This table gives computed density of states near the Fermi level and formation energy for 9 crystals that contain silver. The calculations used PBEsol as implemented in Quantum ESPRESSO 7.5. We list the mean atomic mass for reference. It derives from the formula, not from the calculations.

```
crystal	structure	DOS within 0.2 eV of the Fermi level (states/eV per atom)	formation energy (eV/atom)	mean atomic mass (u)
LiAg2Cl6	P321	0.543	-0.6135	48.4
LaAl3Ag2	P6/mmm	0.297	-0.4152	72.6
MgAg3	I4/mmm	0.285	-0.1732	87.0
ZrAg5Sn2	Pmm2	0.440	-0.0923	108.5
Al2Cd4AgIr	R3m	0.368	-0.0228	100.5
Al7Ag	Pmmm	0.408	-0.0065	37.1
Al7Ag	P-6m2	0.393	0.0127	37.1
Ag4Te3	R-3m	0.544	0.0358	116.3
Ag6AsP	P4/mmm	0.325	0.1166	94.1
```

We find no clear trend between the mean atomic mass and the density of states near the Fermi level. Among these crystals, the density of states near the Fermi level is highest for Ag4Te3 (0.544 states/eV per atom). It is lowest for MgAg3 (0.285 states/eV per atom).